Computed electron affinity, ionisation energy and surface energy across films with (110) faces that contain oxygen

For 9 films with (110) faces that contain oxygen, I calculated electron affinity, ionisation energy and surface energy with PBEsol in Quantum ESPRESSO 7.5, and the table collects them.

```
crystal,crystal structure,film,electron affinity (eV),ionisation energy (eV),surface energy (J/m²)
VCrO4(110),Cmcm,4.6 Å,6.228,6.550,0.41
Mg2P2O7(110),C2/m,15.0 Å,2.322,7.355,0.52
GaAgO2(110),I-42d,3.6 Å,4.484,6.276,0.52
ZrTiO4(110),C2/m,7.3 Å,3.997,7.404,0.63
TiO2(110),C2/m,7.1 Å,4.528,7.368,0.65
NiWO4(110),P2/c,10.6 Å,6.886,7.105,0.83
MgZnO2(110),P4/mmm,10.6 Å,3.259,4.565,0.86
KTi2AlO6(110),Amm2,6.4 Å,3.346,3.941,1.12
SiO2(110),rutile,11.8 Å,4.044,7.983,1.31
```

The highest surface energy in the table belongs to SiO2(110) at 1.31 J/m², and the lowest to VCrO4(110) at 0.41 J/m². Comparing electron affinity with surface energy across the table, I don't see a clear pattern. Take ZrTiO4(110) and SiO2(110): almost equal in electron affinity, at 3.997 eV and 4.044 eV, but clearly apart in surface energy, at 0.63 J/m² and 1.31 J/m².